# Computed band gap and volume per atom of crystals of space group I4mm that contain oxygen

The table below lists the band gap and volume per atom of 9 crystals of space group I4mm that contain oxygen, calculated with r2SCAN in VASP. Unlike the other columns, the mean atomic mass comes straight from the formula and not from the calculations.

```
crystal,band gap (eV),volume per atom (Å³),mean atomic mass (u)
LaMgInO4,2.08,12.6,48.86
LaScZnO4,0.78,12.7,44.75
SrLaGaO4,3.77,13.3,51.46
SrLaScO4,3.78,14.7,47.93
ZnSnO2,1.62,15.9,54.02
BaLaInO4,3.16,16.1,65.01
RbLaTiO4,2.95,16.5,48.03
IrWO5,0.00,17.1,65.15
CdSnO2,1.01,18.0,65.78
```

Crystals with a higher mean atomic mass tend to have a larger volume per atom as well. LaMgInO4 and SrLaScO4 go against this tendency. The mean atomic mass is 48.86 u for LaMgInO4 and 47.93 u for SrLaScO4, so it is higher for LaMgInO4, but the volume per atom of LaMgInO4 is smaller: 12.6 Å³ compared with 14.7 Å³. Comparing SrLaGaO4 with RbLaTiO4 gives another case of this kind. Of the two, SrLaGaO4 has the higher mean atomic mass (51.46 u, compared with 48.03 u), yet its volume per atom (13.3 Å³) is smaller than that of RbLaTiO4 (16.5 Å³). The largest volume per atom in the table belongs to CdSnO2 and the smallest volume per atom to LaMgInO4.